**Minimum optical phonon frequency, electronic permittivity and density across crystals that contain oxygen**

The table below has 8 crystals that contain oxygen in it. The columns are minimum optical phonon frequency, electronic permittivity and density. None of it is measured. It all comes from PBEsol runs in VASP 6.6.1.

| crystal | structure | min. optical phonon at Γ (cm⁻¹) | electronic relative permittivity | density (g/cm³) |
|---|---|---|---|---|
| HfTiO4 | I4_1/amd | 106.39 | 5.0 | 6.71 |
| Zr2HfSiO8 | C2/m | 35.39 | 4.8 | 6.32 |
| Ba2MgSO6 | Fm-3m | 145.96 | 4.3 | 6.05 |
| CdGeH2O4 | Pm | 112.49 | 4.3 | 5.84 |
| SiGeO4 | P-42_1m | 185.51 | 3.9 | 5.23 |
| GaBO3 | R-3c | 214.70 | 3.7 | 4.95 |
| LaScO3 | P2_1/m | 104.12 | 4.2 | 4.94 |
| NaSbO3 | R-3 | 150.96 | 3.3 | 4.86 |

Put the density next to the electronic permittivity. Mostly, when one goes up, so does the other. The trend isn't perfect. Compare SiGeO4 with LaScO3. Density: 5.23 g/cm³ and 4.94 g/cm³. Electronic permittivity: 3.9 and 4.2. So SiGeO4 has the higher density, but its electronic permittivity is lower. For the electronic permittivity, the two ends are HfTiO4 at 5.0 and NaSbO3 at 3.3.